The table below lists the volume per atom and density of 15 crystals that contain hafnium, calculated with PBEsol in GPAW 26.7.0. The column for mean atomic mass is derived from the chemical formulae rather than from the calculations.

<table>
<tr><th>crystal</th><th>structure</th><th>mean atomic mass (u)</th><th>volume per atom (Å³)</th><th>density (g/cm³)</th></tr>
<tr><td>ZrHfPb2O6</td><td>P4/mmm</td><td>78.01</td><td>14.1</td><td>9.20</td></tr>
<tr><td>Zr2HfPb3O9</td><td>Cmmm</td><td>75.10</td><td>14.1</td><td>8.83</td></tr>
<tr><td>Hf2TiTaNbC5</td><td>Imm2</td><td>73.88</td><td>11.3</td><td>10.87</td></tr>
<tr><td>ZrHfTi2Si4</td><td>Pmmm</td><td>59.72</td><td>15.8</td><td>6.29</td></tr>
<tr><td>HfTiSn2O8</td><td>Imm2</td><td>49.31</td><td>11.8</td><td>6.92</td></tr>
<tr><td>Hf4GeSn3</td><td>P-43m</td><td>142.84</td><td>31.9</td><td>7.43</td></tr>
<tr><td>HfMo2N3</td><td>P-3m1</td><td>68.74</td><td>10.4</td><td>11.00</td></tr>
<tr><td>Rb4HfSe4</td><td>P-43m</td><td>92.92</td><td>36.7</td><td>4.20</td></tr>
<tr><td>ZrHf3N4</td><td>I4/mmm</td><td>85.34</td><td>11.5</td><td>12.31</td></tr>
<tr><td>HfAl2PbO6</td><td>I-42m</td><td>53.56</td><td>10.3</td><td>8.61</td></tr>
<tr><td>HfNb7N8</td><td>P2/m</td><td>58.81</td><td>10.6</td><td>9.22</td></tr>
<tr><td>Zr4Hf2B5C</td><td>P3m1</td><td>65.66</td><td>13.9</td><td>7.87</td></tr>
<tr><td>KLaHfSnO6</td><td>F-43m</td><td>57.12</td><td>13.5</td><td>7.03</td></tr>
<tr><td>HfAlRu3N3</td><td>P-6m2</td><td>68.84</td><td>11.6</td><td>9.86</td></tr>
<tr><td>Zr2HfTiSi8</td><td>Amm2</td><td>52.79</td><td>15.7</td><td>5.59</td></tr>
</table>

With a volume per atom of 36.7 Å³, Rb4HfSe4 stands at the top of the set. HfAl2PbO6 stands at the bottom, with 10.3 Å³. Crystals with a higher density tend to have a smaller volume per atom, although the trend is not without exceptions. One departure from the trend concerns ZrHf3N4 and HfAl2PbO6. With 12.31 g/cm³ against 8.61 g/cm³, ZrHf3N4 has the higher density, but its volume per atom (11.5 Å³) is larger than that of HfAl2PbO6 (10.3 Å³). The larger volume per atom of ZrHf3N4 is outweighed by the mass of its atoms, which average 85.34 u against 53.56 u for HfAl2PbO6. For this reason ZrHf3N4 is the denser crystal.